Overview of minimum direct gap, electron affinity and ionisation energy in films that contain gallium

The table below lists the minimum direct gap, electron affinity and ionisation energy of 6 films that contain gallium, all calculated with PBEsol+D3(BJ) in VASP. For the structures, we used geometries relaxed with r2SCAN.

```
crystal          crystal structure   film  minimum direct gap (eV)  electron affinity (eV)  ionisation energy (eV)
Ga2InSbAs2(100)               Imm2  8.4 Å                    0.949                    3.87                     4.7
GaCuTe2(110)                 I-42d  8.5 Å                    1.058                    3.87                     4.8
Al4GaAs5(010)                   Cm  8.0 Å                    1.416                    4.22                     5.3
AlGa2Sb2As(100)               Imm2  8.6 Å                    0.468                    4.22                     4.7
Al2GaAs3(11-20)               P3m1  4.0 Å                    1.914                    3.74                     5.6
AlGa4As5(010)                   Cm  8.1 Å                    1.244                    4.07                     5.1
```

There is a general tendency here: where the minimum direct gap is larger, the ionisation energy is usually higher as well. In this set, AlGa2Sb2As(100) has the smallest minimum direct gap, at 0.468 eV, and Al2GaAs3(11-20) the largest minimum direct gap, at 1.914 eV.